Using SevenNet 0.13.0 and the SevenNet-l3i5 method, we computed the change in volume per atom and distance to the site's neighbours for 14 point defects in crystals that contain molybdenum, and the table gathers them in one place.

\begin{tabular}{lrrrr}
\hline
crystal & crystal structure & defect & change in volume (\%) & mean distance to neighbours (Å) \\
\hline
CrMoC2 & P6\_3/mmc & V-doped, cell of 32 atoms & -1.175 & 2.14 \\
ReMoTe2S2 & Imm2 & 12.5\% As & -0.950 & 2.72 \\
W3Mo2 & I4/mmm & Cr-doped, cell of 25 atoms & -0.949 & 2.69 \\
GaMo2C & P6\_3/mmc & Ge-doped, cell of 32 atoms & -0.147 & 2.92 \\
OsMo3 & Pm-3n & Ru-doped, cell of 32 atoms & -0.090 & 2.79 \\
MoAs & P6\_3/mmc & W-doped, cell of 32 atoms & 0.106 & 2.56 \\
WMo3 & P4/mmm & 12.5\% Nb, +1.5\% biaxial strain in the (001) plane & 0.285 & 2.79 \\
Ti3CoRuMo & P4mm & 8.33\% Ta, +0.5\% biaxial strain in the (001) plane & 0.513 & 2.74 \\
WMoO6 & P4mm & F-doped, cell of 32 atoms & 0.618 & 2.07 \\
AlNiCuMo & P4mm & 12.5\% Ag & 1.896 & 2.77 \\
MoSn3O8 & Cmmm & 3.12\% P & 2.239 & 2.38 \\
Mo2C & P-31m & Si-doped, cell of 27 atoms & 3.346 & 2.39 \\
NbMoN2 & Imm2 & 12.5\% S & 4.865 & 2.41 \\
Zr4MoC5 & R-3m & 20\% Se & 11.906 & 2.80 \\
\hline
\end{tabular}

Among these crystals, no consistent link between the change in volume per atom and the distance to the site's neighbours stands out. No crystal here exceeds Ge-doped GaMo2C in distance to the site's neighbours, which reaches 2.92 Å, and none falls below F-doped WMoO6, at 2.07 Å.